# Table of density and volume per atom: crystals that contain aluminium

Using the chgnet package at the CHGNet 0.3.0+D3(BJ) level, I obtained the density and volume per atom of 13 crystals that contain aluminium, as listed below. Unlike the other columns, the mean atomic mass comes from the formula and not from any calculation.

| crystal | structure | density (g/cm³) | mean atomic mass (u) | volume per atom (Å³) |
|---|---|---|---|---|
| AlB3N4 | Pmm2 | 2.423 | 14 | 9.89 |
| Al2AsP | P3m1 | 3.113 | 40 | 21.32 |
| Al2SeS | P-6m2 | 3.161 | 41 | 21.67 |
| Al2GaAsP2 | Imm2 | 3.456 | 43 | 20.86 |
| AlCuS2 | I-42d | 3.578 | 39 | 17.94 |
| Al4Te2SeS | P3m1 | 3.889 | 59 | 25.30 |
| AlN | rock salt | 4.181 | 20 | 8.14 |
| Al2Ga2SbAsP2 | Cm | 4.195 | 57 | 22.37 |
| AlSb | wurtzite | 4.292 | 74 | 28.78 |
| NbAlO4 | P-4m2 | 5.079 | 31 | 10.02 |
| Al2GaN3 | Immm | 5.279 | 28 | 8.69 |
| Sc3AlIn2N6 | C2/m | 5.904 | 40 | 11.15 |
| AlCuW2O8 | P2 | 7.599 | 49 | 10.67 |

The volume per atom ranges from 8.14 Å³ for AlN up to 28.78 Å³ for AlSb. Crystals with a larger volume per atom mostly have a higher mean atomic mass as well. The tendency does not hold for Al2AsP and AlCuW2O8: although the volume per atom of Al2AsP (21.32 Å³) is larger than that of AlCuW2O8 (10.67 Å³), the mean atomic mass of Al2AsP (40 u) is lower than that of AlCuW2O8 (49 u). The mean volume per atom is 9.47 Å³ among the 4 crystals that contain nitrogen and 19.88 Å³ among the others.